Density and mean nearest-neighbour distance of crystals with the rock-salt structure that contain sulfur

Calculations with rev-vdW-DF2 in Quantum ESPRESSO were carried out for 9 crystals with the rock-salt structure that contain sulfur, and the resulting density and mean nearest-neighbour distance are collected in the table. The mean atomic mass in the table is not a result of the calculations but follows directly from the formula.

```
crystal  mean atomic mass (u)  density (g/cm³)  mean nearest-neighbour distance (Å)
HgS                       116            9.149                               2.7638
PbS                       120            7.546                               2.9716
CdS                        72            5.919                               2.7263
SnS                        75            5.103                               2.9057
ZnS                        49            4.977                               2.5331
AsS                        53            4.628                               2.6774
GeS                        52            4.397                               2.7039
HS                         17            2.847                               2.1284
MgS                        28            2.654                               2.6029
```

A higher mean atomic mass mostly goes together with a larger mean nearest-neighbour distance in this table. Exceptions exist, such as HgS compared with SnS. The mean atomic mass of HgS (116 u) is higher than that of SnS (75 u), but its mean nearest-neighbour distance (2.7638 Å) is smaller than 2.9057 Å. Of all entries, PbS has the largest mean nearest-neighbour distance, at 2.9716 Å, while HS has the smallest mean nearest-neighbour distance, at 2.1284 Å.